A computational survey of density, volume per atom and shear modulus in crystals that contain magnesium

For 7 crystals that contain magnesium, the density, volume per atom and shear modulus given below were computed with SevenNet at the SevenNet-0 level. These results do not show that every crystal considered can be synthesised. Several of the structures are hypothetical.

| crystal | structure | density (g/cm³) | volume per atom (Å³) | shear modulus (GPa) |
|---|---|---|---|---|
| Cs3Mg3Br7Cl2 | C2/m | 3.7 | 33.086 | 7.17 |
| Li2MgAg | Pmma | 3.4 | 18.053 | 11.00 |
| KMgZn3AsO3 | Amm2 | 3.9 | 17.956 | 23.21 |
| Mg2Zn3CdO6 | Cm | 4.8 | 13.052 | 36.86 |
| MgGeN2 | P2_1/c | 4.1 | 12.643 | 60.93 |
| MgZn4O5 | Cm | 4.9 | 12.390 | 38.88 |
| Mg4Si2GeSnN8 | P1 | 4.0 | 11.968 | 77.27 |

Among the crystals considered, Mg4Si2GeSnN8 has the highest shear modulus (77.27 GPa), while Cs3Mg3Br7Cl2 has the lowest (7.17 GPa). The volume per atom generally runs counter to the shear modulus, being smaller in crystals whose shear modulus is higher. This tendency is not without exceptions. Although MgGeN2 has the higher shear modulus (60.93 GPa against 38.88 GPa for MgZn4O5), its volume per atom of 12.643 Å³ is larger than that of MgZn4O5, 12.390 Å³.